We take 11 crystals of space group P-4m2 and compare their band gaps, calculated with r2SCAN+D3(BJ) using GPAW 26.7.0. We used structures already relaxed with PBE and did not relax them again. Unlike the other columns, the mean atomic mass is fixed by the formula rather than calculated.

| crystal | band gap (eV) | mean atomic mass (u) |
|---|---|---|
| Ga2AsP | 1.33 | 61.34 |
| Al3InAs4 | 1.57 | 61.93 |
| Cu2PF | 0.00 | 44.27 |
| BaNa2Sr3Li2H12 | 2.17 | 23.61 |
| MgSnN2 | 1.18 | 42.76 |
| Li2ZnCdP2 | 1.39 | 42.27 |
| GaSbP2 | 0.00 | 63.36 |
| GaInN2 | 0.57 | 53.14 |
| CuAgCl2 | 0.59 | 60.58 |
| Al2AsP | 1.59 | 39.96 |
| Ba3Na2SrLi2H12 | 2.37 | 28.58 |

On the whole, the crystals with a higher mean atomic mass are the ones with a smaller band gap. Take Al3InAs4 and Cu2PF: the mean atomic mass is higher for Al3InAs4 (61.93 u against 44.27 u), but the band gap is larger (1.57 eV against 0.00 eV).

The same thing happens with Ga2AsP and GaInN2. Ga2AsP has the higher mean atomic mass of the two, 61.34 u compared with 53.14 u, and still its band gap of 1.33 eV is larger than that of GaInN2, which is 0.57 eV. The mean band gap is 1.98 eV for the 3 crystals that contain lithium and 0.85 eV for all the others. Calculations of this kind cannot show whether each of these crystals can be made, and some of them exist only on paper.